## Reading a table of electron affinity and band gap for films that contain oxygen

Here we look at 7 films that contain oxygen. For each one, the electron affinity and band gap were computed with BLYP, using VASP 6.6.1, and the results are collected in the table. The structures used here were relaxed beforehand with PBE, another method.

```
crystal,crystal structure,film,electron affinity (eV),band gap (eV)
ZrO2(100),Pca2_1,10.6 Å,3.21,3.7
MgZnO2(11-20),P3m1,8.2 Å,3.45,2.2
CO2(001),P4_12_12,12.7 Å,3.49,5.6
SiO2(0001),P3_121,7.4 Å,4.87,3.4
AgReO4(001),I4_1/a,8.7 Å,5.01,2.4
In2Ge2O7(110),C2/m,15.9 Å,5.80,1.5
HfGeO4(100),Cmmm,6.6 Å,6.29,1.6
```

Scanning the band gap column, you will find the largest value for CO2(001), at 5.6 eV, and the smallest for In2Ge2O7(110), at 1.5 eV. As a rough rule, crystals with a larger electron affinity tend to have a smaller band gap.

SiO2(0001) and MgZnO2(11-20) run against this tendency. SiO2(0001) has the larger electron affinity of the two (4.87 eV and 3.45 eV), while its band gap is larger (3.4 eV and 2.2 eV). A close match in electron affinity does not mean a close match in band gap. With 3.45 eV and 3.49 eV, MgZnO2(11-20) and CO2(001) are nearly equal in electron affinity, yet their band gap is 2.2 eV and 5.6 eV.